### Calculated work function and mean nearest-neighbour distance for films that contain oxygen

The table lists the work function and mean nearest-neighbour distance of 11 films that contain oxygen, calculated with PBE in VASP.

| crystal | crystal structure | film | work function (eV) | mean nearest-neighbour distance (Å) |
|---|---|---|---|---|
| VO2(100) | – | 9 Å, O at the surface | 5.77 | 1.8428 |
| MoO2(001) | P4_2/mnm | 4.8 Å | 3.23 | 1.8819 |
| NbWO4(100) | I-4m2 | 4.0 Å | 3.98 | 1.9069 |
| MgNiO2(10-10) | R-3m | 5.2 Å | 4.74 | 1.9573 |
| IrO2(100) | rutile | 11.4 Å | 6.17 | 1.9756 |
| NaCoO2(11-20) | R-3m | 4.4 Å | 3.48 | 1.9760 |
| TaWCO(11-20) | P3m1 | 7.6 Å | 4.18 | 2.0072 |
| TiO(10-10) | P-62m | 16.0 Å | 3.64 | 2.0232 |
| TaInS2O2(100) | Cmmm | 10.1 Å | 6.78 | 2.1342 |
| Ag2PdO2(100) | Immm | 10.7 Å | 4.86 | 2.1429 |
| LaCuSbO(100) | P4/nmm | 4.1 Å | 4.40 | 2.3972 |

In this table, no clear link between the work function and the mean nearest-neighbour distance can be seen. At the top of the range of work function is TaInS2O2(100) with 6.78 eV. At the bottom is MoO2(001) with 3.23 eV.